The table below collects the effective electron mass and effective hole mass of 9 sheets that contain selenium, all of which were calculated at the revTPSS level with VASP 6.6.1. All crystals were first relaxed at the PBEsol level, and these structures were then used throughout.

\begin{tabular}{lrr}
\hline
crystal & electron mass (mₑ) & hole mass (mₑ) \\
\hline
Hf2Se3S & 0.32 & 0.18 \\
As2Se2S & 0.83 & 0.39 \\
AlInSe2 & 0.60 & 3.10 \\
GeSe & 0.17 & 0.11 \\
AlGa2In3Se6 & 0.19 & 2.70 \\
As4Se3S3 & 0.89 & 0.51 \\
As4SeS5 & 0.79 & 0.53 \\
GaInSe2 & 0.18 & 2.73 \\
As2Se3 & 0.95 & 0.38 \\
\hline
\end{tabular}

No consistent connection between the effective electron mass and the effective hole mass emerges from these data. The largest effective electron mass in the set belongs to As2Se3 (0.95 mₑ), and the smallest to GeSe (0.17 mₑ).